This entry gives distance to the site's neighbours and change in volume per atom for 13 point defects in crystals that contain nitrogen. The values come from PET-OMAD-S calculations in UPET 0.3.1.

| crystal | crystal structure | defect | mean distance to neighbours (Å) | change in volume (%) |
|---|---|---|---|---|
| GaN | wurtzite | 4.17% O, +2% biaxial strain in the (0001) plane | 2.06 | 0.11 |
| Ta2NbN3 | P-6 | 16.7% Zr | 2.10 | 1.05 |
| GaAlN2 | R-3m | 25% C | 2.14 | 3.92 |
| TiN | rock salt | 3.7% Sc | 2.14 | 0.56 |
| W3Mo2N5 | Cm | 16.7% Ta | 2.18 | 0.59 |
| TaNbIn2N4 | P-6m2 | 25% C | 2.26 | 2.38 |
| Ti2CN | Pmmn | 6.25% Pb | 2.26 | 3.81 |
| ScN | R-3m | 12.5% O, +2% biaxial strain in the (111) plane | 2.30 | −0.38 |
| YSc4N5 | I4/mmm | 20% O | 2.33 | −1.33 |
| MoN | P6_3mc | F-doped, cell of 32 atoms | 2.34 | 1.42 |
| YScInN3 | Cmcm | O-doped, cell of 24 atoms | 2.39 | 0.03 |
| Sc5N4 | R-3m | 25% P | 2.53 | 11.59 |
| TaNb4N5 | Amm2 | 20% Cl | 2.71 | 11.84 |

Distance to the site's neighbours ranges from 2.06 Å for GaN with 4.17% O to 2.71 Å for TaNb4N5 with 20% Cl. In this table, change in volume per atom and distance to the site's neighbours show no clear relation.